Crystals of two elements: computed volume per atom and density

Below are the volume per atom and density of 7 crystals of two elements. These were computed, not measured. We used PBE as run in VASP 6.6.1. We did not calculate the mean atomic mass. We read it off the chemical formula.

```
crystal	structure	mean atomic mass (u)	volume per atom (Å³)	density (g/cm³)
Zn3Bi2	Pn-3m	122.8	28.742	7.1
Si5Sn	P2/m	43.2	22.580	3.2
InAu	CsCl type	155.9	21.543	12.0
Nb3Ga	Pm-3n	87.1	17.353	8.3
HfS	WC type	105.3	17.174	10.2
Si3C	Pmma	24.1	15.767	2.5
MoC	zinc blende	54.0	12.862	7.0
```

A higher mean atomic mass generally went with a higher density. This was a tendency, not a strict rule. Zn3Bi2 went against this. Its mean atomic mass was higher than that of Nb3Ga (122.8 u against 87.1 u). Yet its density was lower: 7.1 g/cm³ against 8.3 g/cm³.

The volume per atom of Zn3Bi2 was 28.742 Å³. For Nb3Ga it was 17.353 Å³. That difference explained the result. Zn3Bi2 had the heavier atoms but was still the less dense of the two, because density is mass per atom over volume per atom. The density was highest for InAu (12.0 g/cm³) and lowest for Si3C (2.5 g/cm³).